The following entries cover 7 crystals of space group Cm that contain nitrogen. Their band gaps are calculated values, obtained with rSCAN in GPAW. The geometries were taken from an earlier relaxation with PBEsol. The mean atomic mass is not a calculated result but follows directly from the formula.

| crystal | mean atomic mass (u) | band gap (eV) |
|---|---|---|
| NaLiSi4N6 | 18.86 | 5.2 |
| YAl4GaN6 | 29.22 | 3.3 |
| Al2Ga3BN6 | 29.83 | 3.6 |
| GaAlN2 | 31.18 | 3.5 |
| Al4GaInN6 | 31.38 | 2.9 |
| Al2GaIn3N6 | 46.02 | 1.2 |
| ScAlGaIn3N6 | 47.51 | 1.4 |

The mean atomic mass and the band gap broadly move in opposite directions: where the former is higher, the latter is usually smaller. One exception is Al2Ga3BN6: its mean atomic mass of 29.83 u is higher than the 29.22 u of YAl4GaN6, but its band gap, 3.6 eV, is larger than that of YAl4GaN6, 3.3 eV. Averaged over the 3 crystals that contain indium, the band gap is 1.8 eV. The remaining crystals average 3.9 eV. In this table the largest band gap belongs to NaLiSi4N6 (5.2 eV) and the smallest to Al2GaIn3N6 (1.2 eV).